### Maximum gap near the Fermi level and maximum atomic spin moment computed for point defects in crystals that contain chlorine

This table holds maximum gap near the Fermi level and maximum atomic spin moment for 6 point defects in crystals that contain chlorine, each obtained from RPBE calculations run in SIESTA. Geometry relaxation was done separately, with PBEsol.

```
crystal        crystal structure                                                                 defect  max. gap near the Fermi level (eV)  max. spin moment of an atom (μB)
K2BrCl                      R-3m                                           Br vacancy, cell of 27 atoms                               4.005                             0.129
Cs3Rb3IBr2Cl3               Cmm2  Cs vacancy (next to 2 Br, 4 Cl, 4 Cs, 2 I and 2 Rb), cell of 35 atoms                               4.783                             0.194
PbCl2                          –                                                        7.14% Te, sheet                               2.523                             0.633
Cs4IClF2                    P4/m                                             Te-doped, cell of 32 atoms                               3.066                             0.753
CdHClO                    P6_3mc                                            H vacancy, cell of 31 atoms                               2.207                             0.851
LuYCl6                         –                                      Te-doped, sheet, cell of 32 atoms                               2.620                             0.900
```

Where the maximum gap near the Fermi level is larger, the maximum atomic spin moment is usually smaller. The Cs vacancy in Cs3Rb3IBr2Cl3 and the Br vacancy in K2BrCl go against this: the Cs vacancy in Cs3Rb3IBr2Cl3 has the larger maximum gap near the Fermi level (4.783 eV against 4.005 eV), yet its maximum atomic spin moment is larger, 0.194 μB against 0.129 μB. The maximum gap near the Fermi level is largest for the Cs vacancy in Cs3Rb3IBr2Cl3 at 4.783 eV and smallest for the H vacancy in CdHClO at 2.207 eV.